**Computed density and bulk modulus of crystals that contain selenium**

Below are the density and bulk modulus of 6 crystals that contain selenium. All values were calculated at the PBE+D3(BJ) level with GPAW 26.7.0.

| crystal | structure | density (g/cm³) | bulk modulus (GPa) |
|---|---|---|---|
| Bi2Se3 | R-3m | 7.74 | 39.9 |
| ZrHf2Se5S | P3m1 | 6.77 | 37.1 |
| MoSeS | P6_3mc | 6.23 | 59.5 |
| ZrSiSe | P4/nmm | 6.13 | 121.2 |
| ZnSe2 | Pa-3 | 6.06 | 67.5 |
| Cu2WSe2S2 | P2 | 5.69 | 29.3 |

The bulk modulus does not follow the density in any recognisable pattern here. With densities of 6.13 g/cm³ and 6.06 g/cm³, ZrSiSe and ZnSe2 hardly differ in this respect, whereas their bulk moduli of 121.2 GPa and 67.5 GPa do.